## Minimum direct gaps across a set of crystals that contain tellurium

For this exercise we calculated the minimum direct gaps of 14 crystals that contain tellurium with r2SCAN, using VASP, and collected the results in the table. Before the calculations, all structures were relaxed with a different method, PBE. Mind that the mean atomic mass was not calculated in the same sense as the other columns: it is fixed by the chemical formula.

\begin{tabular}{lrr}
\hline
crystal & mean atomic mass (u) & minimum direct gap (eV) \\
\hline
SnPbTeS (R3m) & 121.4 & 0.477 \\
W3TeO12 (Pmmm) & 54.4 & 1.501 \\
MnTe (NiAs type) & 91.3 & 1.200 \\
Mg3TeSeS (Imm2) & 51.9 & 2.602 \\
Zn3CdTe4 (Amm2) & 102.4 & 1.340 \\
Cd8Te3Se2S3 (Pm) & 96.0 & 0.808 \\
Na2TeO4 (Fddd) & 33.9 & 2.943 \\
Pb3TeSe2 (Immm) & 151.2 & 0.719 \\
Mg2Te3C2O3 (C2) & 50.3 & 1.498 \\
Zn5TeSe3S (Imm2) & 72.3 & 1.471 \\
Al2TeO6 (Cmmm) & 30.8 & 0.934 \\
Ge2Bi2Te4S (Cm) & 122.9 & 0.365 \\
Cd5Te3Se2 (R3m) & 110.3 & 0.624 \\
BaAlGaTe4 (I222) & 106.3 & 1.427 \\
\hline
\end{tabular}

In most cases, the crystal with the higher mean atomic mass has the smaller minimum direct gap. The tendency does not hold for W3TeO12 and Al2TeO6. The mean atomic mass of W3TeO12 is higher, 54.4 u against 30.8 u, but its minimum direct gap, 1.501 eV, is larger than that of Al2TeO6, 0.934 eV. The minimum direct gap is largest for Na2TeO4, at 2.943 eV, and smallest for Ge2Bi2Te4S, at 0.365 eV.